# Crystals that contain caesium: Young's modulus, formation energy, Poisson's ratio and transverse speed of sound

For 6 crystals that contain caesium, the table gives Young's modulus, formation energy, Poisson's ratio and transverse speed of sound. Everything in it was computed with PET-MAD-S 1.6 in UPET 0.3.1.

```
crystal             structure  Young's modulus (GPa)  formation energy (eV/atom)  Poisson's ratio  transverse speed of sound (km/s)
Cs4Au4I7Br5              Cmm2                  17.43                     -1.0617            0.324                              1.09
CsRbGe2Cl6                 Pm                  11.73                     -1.5305            0.317                              1.24
Cs3BiAs2F18               P-3                  20.66                     -2.5974            0.279                              1.37
CsSnF3       cubic perovskite                  51.60                     -2.6239            0.326                              2.00
CsTiTlF6                 P3m1                  32.60                     -3.3025            0.301                              1.53
CsMgF3       cubic perovskite                 107.59                     -3.4771            0.257                              2.98
```

- The highest formation energy here belongs to Cs4Au4I7Br5, at -1.0617 eV/atom. The lowest formation energy belongs to CsMgF3, at -3.4771 eV/atom.
- Crystals with a higher formation energy mostly have a lower transverse speed of sound, though not in every case.
- It doesn't hold for CsSnF3 and CsTiTlF6. With -2.6239 eV/atom against -3.3025 eV/atom, CsSnF3 has the higher formation energy of the two, yet its transverse speed of sound (2.00 km/s) is higher than that of CsTiTlF6 (1.53 km/s).